# Calculated density and volume per atom for crystals that contain yttrium

Here we have 12 crystals that contain yttrium, and the table gives their density and volume per atom as we calculate them with MACE-MPA-0 in MACE 0.3.16. The formula alone fixes the mean atomic mass, so that column needs no calculation.

| crystal | structure | density (g/cm³) | volume per atom (Å³) | mean atomic mass (u) |
|---|---|---|---|---|
| YZrHf2 | P-6m2 | 9.0 | 24.7 | 134 |
| TmYAg2 | Heusler | 8.3 | 23.8 | 118 |
| LaY2N3 | P-3m1 | 6.2 | 16.0 | 60 |
| YRu2P2 | I4/mmm | 7.4 | 15.9 | 71 |
| LaYSc2O6 | P-6m2 | 4.7 | 14.5 | 41 |
| YSc2Cu3O6 | C2/m | 4.6 | 14.0 | 39 |
| Y2Sc3N5 | C2/m | 4.9 | 12.9 | 38 |
| YSc2In2N5 | R3m | 6.2 | 12.7 | 48 |
| KYMn2O6 | P-6m2 | 4.7 | 11.9 | 33 |
| YAl4In3O12 | R3 | 5.5 | 11.1 | 37 |
| La2YAl3O9 | P-3m1 | 6.0 | 10.8 | 39 |
| LuYAl2O6 | I-42m | 6.8 | 10.1 | 41 |

When the density goes up, the mean atomic mass mostly goes up with it. Compare YAl4In3O12 with LaYSc2O6. With 5.5 g/cm³ against 4.7 g/cm³, YAl4In3O12 has the higher density, yet its mean atomic mass of 37 u comes out lower than the 41 u we find for LaYSc2O6. LaYSc2O6 loses on density to YAl4In3O12 despite its heavier atoms, because they are spread out more (14.5 Å³ per atom against 11.1 Å³). Density is mean atomic mass divided by volume per atom, and here the volume wins. Averaging the density over the 4 crystals that contain scandium gives 5.1 g/cm³. Over the remaining crystals it gives 6.7 g/cm³. Of all these crystals, YSc2Cu3O6 shows the lowest density at 4.6 g/cm³, while YZrHf2 reaches 9.0 g/cm³, the highest density here. These calculations do not tell us whether all of these crystals can be made, and some of them exist only on paper.